## Calculated work function and density of states near the Fermi level of films with (100) faces that contain platinum

For 9 films with (100) faces that contain platinum I computed work function and density of states near the Fermi level at the LDA level in VASP 6.6.1. The table gives the values. All structures used here had first been relaxed with PBEsol.

| crystal | crystal structure | film | work function (eV) | DOS within 0.2 eV of the Fermi level (states/eV per atom) |
|---|---|---|---|---|
| SrPtGe3(100) | I4mm | 4.5 Å | 4.28 | 0.69 |
| ZrPtSi2(100) | Pmn2_1 | 8.1 Å | 4.37 | 0.39 |
| TiPt4Si2Ge(100) | – | 7 Å, Ti at the surface | 4.56 | 0.43 |
| Pt4Si2GePb(100) | – | 7 Å, Pb at the surface | 4.64 | 0.41 |
| AlCoPt(100) | I4mm | 4.1 Å | 4.76 | 1.13 |
| PdPtSiGe(100) | Pmn2_1 | 7.1 Å | 4.95 | 0.40 |
| Pt2SiGe(100) | Pmma | 4.9 Å | 5.10 | 0.18 |
| PtSi(100) | Pnma | 11.2 Å | 5.22 | 0.28 |
| Pt4SiGe(100) | C2/m | 13.3 Å | 5.30 | 0.26 |

In most cases a higher density of states near the Fermi level goes along with a smaller work function. An exception is AlCoPt(100): its density of states near the Fermi level (1.13 states/eV per atom) is higher than that of ZrPtSi2(100) (0.39 states/eV per atom), yet its work function (4.76 eV) is larger than that of ZrPtSi2(100) (4.37 eV). Of all the crystals, Pt4SiGe(100) has the largest work function, at 5.30 eV, and SrPtGe3(100) has the smallest, at 4.28 eV.